Point defects in crystals that contain selenium: calculated defect formation energy, maximum gap near the Fermi level and outward shift of the neighbours

We calculated the defect formation energy, maximum gap near the Fermi level and outward shift of the neighbours of 8 point defects in crystals that contain selenium with PBEsol in VASP 6.6.1. The table gives the values.

```
crystal,crystal structure,defect,defect formation energy (eV),max. gap near the Fermi level (eV),mean outward shift of neighbours (Å)
Zn3TeSeS,P3m1,"Te-on-Se antisite, cell of 24 atoms",0.67,0.43,0.12
MgZn3Se2S2,Amm2,"Se-on-Mg antisite, cell of 32 atoms",4.25,0.93,0.08
Zn2Cd2TeSe2S,P3m1,"Cd-on-Te antisite, cell of 32 atoms",3.02,0.76,0.06
Zn3CdSeS3,P3m1,"Zn vacancy (next to 4 S), +3% biaxial strain in the (0001) plane, cell of 31 atoms",3.87,1.35,0.02
Bi2Sb2Te5Se,–,"Bi vacancy, sheet, cell of 19 atoms",1.99,0.58,-0.02
ReSeS,F-43m,"S-on-Se antisite, cell of 24 atoms",-0.10,0.42,-0.03
Cd3SeS2,Imm2,"Cd vacancy (next to 2 S and 2 Se), cell of 29 atoms",3.33,0.89,-0.47
CsAsSe2,P2_1/c,"As vacancy (site 1 of 2), cell of 31 atoms",1.16,0.73,-0.80
```

On the whole, the defect formation energy was higher where the maximum gap near the Fermi level was larger, although the tendency was not strict. Comparing the Zn vacancy in Zn3CdSeS3 with the Se-on-Mg antisite in MgZn3Se2S2 went against the tendency: the maximum gap near the Fermi level of the Zn vacancy in Zn3CdSeS3 was larger (1.35 eV against 0.93 eV), yet its defect formation energy was lower (3.87 eV against 4.25 eV). The defect energies were for neutral defects, with atoms added or removed by exchange with the pure elements.